Listed below are 7 crystals of the CdI2 type. Their maximum atomic spin moment, lattice parameter a and Fermi velocity were calculated in GPAW 26.7.0 with PBEsol.

| crystal | max. spin moment of an atom (μB) | a (Å) | mean Fermi velocity (×10⁵ m/s) |
|---|---|---|---|
| CoRu2 | 0.97 | 2.62 | 3.922 |
| Co2Cu | 1.62 | 2.47 | 3.627 |
| CoCu2 | 1.50 | 2.48 | 3.867 |
| Al2Co | 0.49 | 2.76 | 4.646 |
| Ni2Rh | 0.79 | 2.58 | 2.809 |
| Co2Rh | 1.80 | 2.58 | 3.130 |
| NbCo2 | 1.47 | 2.64 | 3.048 |

- Of all entries, Al2Co has the largest lattice parameter a and Co2Cu the smallest lattice parameter a, with 2.76 Å and 2.47 Å.
- Where lattice parameter a is larger, maximum atomic spin moment is mostly smaller.
- NbCo2 and Ni2Rh go against this. NbCo2 has the larger lattice parameter a (2.64 Å against 2.58 Å) but a larger maximum atomic spin moment (1.47 μB against 0.79 μB).